For 8 crystals of four elements, I calculated the band gaps with revPBE+U in VASP, and the results are in the table below. These calculations start from structures that had already been relaxed with PBE. Keep in mind that the mean atomic mass comes from the formula, not from the calculations.

| crystal | band gap (eV) | mean atomic mass (u) |
|---|---|---|
| EuCdTeS (R3m) | 0.733 | 106.0 |
| KGdIr2Se6 (P4/mmm) | 0.000 | 105.5 |
| Sr3HfTi2O9 (P4/mmm) | 2.289 | 45.4 |
| CdSnTeS (R3m) | 0.000 | 97.7 |
| Sr3Ti2PbO9 (P4/mmm) | 0.594 | 47.3 |
| CdPbTeS (R3m) | 0.367 | 119.8 |
| MgZnSnO4 (Pmc2_1) | 1.721 | 38.9 |
| Sr3Ti2SnO9 (P4/mmm) | 2.415 | 41.4 |

Broadly speaking, a crystal with a higher mean atomic mass has a smaller band gap, but the pattern is not strict. EuCdTeS doesn't follow this. Its mean atomic mass is higher than that of CdSnTeS (106.0 u against 97.7 u), yet its band gap, 0.733 eV, is larger than the 0.000 eV of CdSnTeS. Taking the 4 crystals that contain oxygen, the mean band gap is 1.755 eV, against 0.275 eV for the rest.